We calculated the defect formation energy, outward shift of the neighbours and maximum shift of a host atom for 9 point defects in crystals that contain antimony, using MACE-MPA-0 in MACE 0.3.16, and collected the results in the table that follows.

| crystal | crystal structure | defect | defect formation energy (eV) | mean outward shift of neighbours (Å) | max. shift of a host atom (Å) |
|---|---|---|---|---|---|
| InAlSb2 | P3m1 | Al-on-Sb antisite (site 6 of 6), cell of 36 atoms | 1.47 | −0.098 | 0.202 |
| EuOs4Sb12 | Im-3 | Os vacancy, cell of 33 atoms | 1.15 | 0.019 | 0.411 |
| GeSb2Te4 | – | Ge-on-Te antisite (next to 3 Sb), sheet, cell of 28 atoms | 1.10 | −0.160 | 0.160 |
| AlSb | zinc blende | Sb-on-Al antisite, cell of 32 atoms | 0.86 | 0.201 | 0.201 |
| CdCuSb | half-Heusler | Cd-on-Cu antisite, cell of 24 atoms | 0.53 | 0.142 | 0.159 |
| In6SbAs2P3 | P-4m2 | Sb-on-As antisite, cell of 24 atoms | 0.47 | 0.119 | 0.125 |
| K2Hg2BiSb | P-6m2 | Hg-on-Bi antisite, cell of 24 atoms | 0.24 | −0.080 | 0.080 |
| Al4GaSb5 | R3m | Ga-on-Al antisite (site 2 of 4), cell of 40 atoms | −0.01 | −0.003 | 0.005 |
| Al3Sb2As | Imm2 | As-on-Sb antisite, cell of 30 atoms | −0.56 | −0.150 | 0.155 |

The maximum shift of a host atom and the defect formation energy go the same way on the whole, in that the larger the one, the higher the other, as a rule rather than without fail. The tendency does not hold for every pair. The As-on-Sb antisite in Al3Sb2As has the larger maximum shift of a host atom (0.155 Å against 0.080 Å for the Hg-on-Bi antisite in K2Hg2BiSb), yet its defect formation energy of −0.56 eV is lower than that of the Hg-on-Bi antisite in K2Hg2BiSb, at 0.24 eV. Of all the crystals here, the defect formation energy is highest for the Al-on-Sb antisite in InAlSb2 (1.47 eV) and lowest for the As-on-Sb antisite in Al3Sb2As (−0.56 eV).

The energies are for atoms exchanged with the pure elements, and the defects are neutral.